Films that contain cadmium: electron affinity, ionisation energy and band gap

Using VASP 6.6.1 at the r2SCAN+D4 level, we obtained the electron affinity, ionisation energy and band gap of 8 films that contain cadmium, as listed below. Structural relaxation had been carried out beforehand with PBE.

```
crystal          crystal structure    film  electron affinity (eV)  ionisation energy (eV)  band gap (eV)
MgCd2Te3(11-20)               P3m1   4.7 Å                    3.22                     5.8           2.62
Cd2HgTe3(100)                I-4m2   7.1 Å                    3.98                     5.4           1.42
Cd2SeS(11-20)                 P3m1   8.6 Å                    4.19                     6.3           2.08
Cd5Se2S3(11-20)               R-3m   4.0 Å                    4.21                     5.6           1.39
HgCdSe2(11-20)                P3m1   6.6 Å                    4.32                     6.0           1.63
Cd3Te2Se(010)                 Imm2  20.6 Å                    4.33                     5.6           1.28
CdSe(110)              zinc blende  11.0 Å                    4.39                     6.0           1.59
CdO(110)               zinc blende   7.3 Å                    5.01                     5.9           0.90
```

Of all entries, MgCd2Te3(11-20) has the largest band gap (2.62 eV) and CdO(110) the smallest (0.90 eV). With few exceptions, the electron affinity is smaller where the band gap is larger. For HgCdSe2(11-20) and Cd2HgTe3(100), the trend does not hold: the band gap is 1.63 eV for HgCdSe2(11-20) and 1.42 eV for Cd2HgTe3(100), whereas the electron affinity is 4.32 eV and 3.98 eV, respectively, so the electron affinity of HgCdSe2(11-20) is larger.